Data on crystals of space group P4_2/mmc that contain oxygen: band gap and formation energy

The values in this table are calculated band gap and formation energy for 7 crystals of space group P4_2/mmc that contain oxygen, obtained with PBEsol as implemented in SIESTA 5.4.2. Mean atomic masses come from the formulas, not from the calculations.

\begin{tabular}{lrrr}
\hline
crystal & mean atomic mass (u) & band gap (eV) & formation energy (eV/atom) \\
\hline
PdO & 61.21 & 0.00 & -0.55 \\
CuO & 39.77 & 0.00 & -0.61 \\
KSrHfBiO6 & 61.02 & 0.38 & -2.38 \\
BaTiSnPbO6 & 60.71 & 2.70 & -2.42 \\
BaSrZrPbO6 & 61.94 & 1.49 & -2.63 \\
BaSrZrSnO6 & 53.09 & 3.33 & -2.93 \\
BaSrZrHfO6 & 59.07 & 3.31 & -3.61 \\
\hline
\end{tabular}

Where the formation energy is higher, the band gap is mostly smaller. BaTiSnPbO6 departs from this pattern relative to BaSrZrPbO6. Its formation energy is higher, -2.42 eV/atom against -2.63 eV/atom, while its band gap is larger, 2.70 eV against 1.49 eV. KSrHfBiO6 and BaTiSnPbO6 have nearly the same formation energy, -2.38 eV/atom and -2.42 eV/atom, but clearly different band gaps, 0.38 eV and 2.70 eV.